## Crystals that contain carbon: minimum optical phonon frequency, maximum zone-centre phonon frequency without LO shift, mean nearest-neighbour distance and formation energy

Calculated minimum optical phonon frequency, maximum zone-centre phonon frequency without LO shift, mean nearest-neighbour distance and formation energy are given for 9 crystals that contain carbon. The calculations used WC and were run in SIESTA.

| crystal | min. optical phonon at Γ (cm⁻¹) | max. phonon at Γ, no LO shift (cm⁻¹) | mean nearest-neighbour distance (Å) | formation energy (eV/atom) |
|---|---|---|---|---|
| Na6SeC (Pmmm) | −61.2 | 314.65 | 2.6146 | 0.1220 |
| LaZn3C2 (P6/mmm) | −311.1 | 359.23 | 2.3858 | 0.5642 |
| YZn3C2 (P6/mmm) | −199.1 | 403.84 | 2.3511 | 0.5342 |
| ScZn3C2 (P6/mmm) | −73.4 | 475.12 | 2.3111 | 0.6096 |
| Nb4GeC3 (P-43m) | 108.9 | 655.49 | 2.1540 | 0.1532 |
| Li2As2C (I4/mmm) | 44.2 | 1005.54 | 2.1478 | 0.2793 |
| CaAl2C2 (P2/m) | 158.5 | 872.91 | 2.0906 | 0.1635 |
| Li2P2C (I4/mmm) | 81.5 | 1210.16 | 2.0434 | 0.0820 |
| Si4GeC3 (P-43m) | 198.5 | 663.28 | 2.0030 | 0.1953 |

In general, the mean nearest-neighbour distance is smaller where the maximum zone-centre phonon frequency without LO shift is higher. The relation is a tendency, not a rule. A counterexample is Li2As2C against Si4GeC3: its maximum zone-centre phonon frequency without LO shift is higher (1005.54 cm⁻¹ against 663.28 cm⁻¹), but its mean nearest-neighbour distance of 2.1478 Å is larger than the 2.0030 Å of Si4GeC3.

Negative entries in the phonon frequency table denote imaginary frequencies. Their presence shows that the structure is not stable in this form.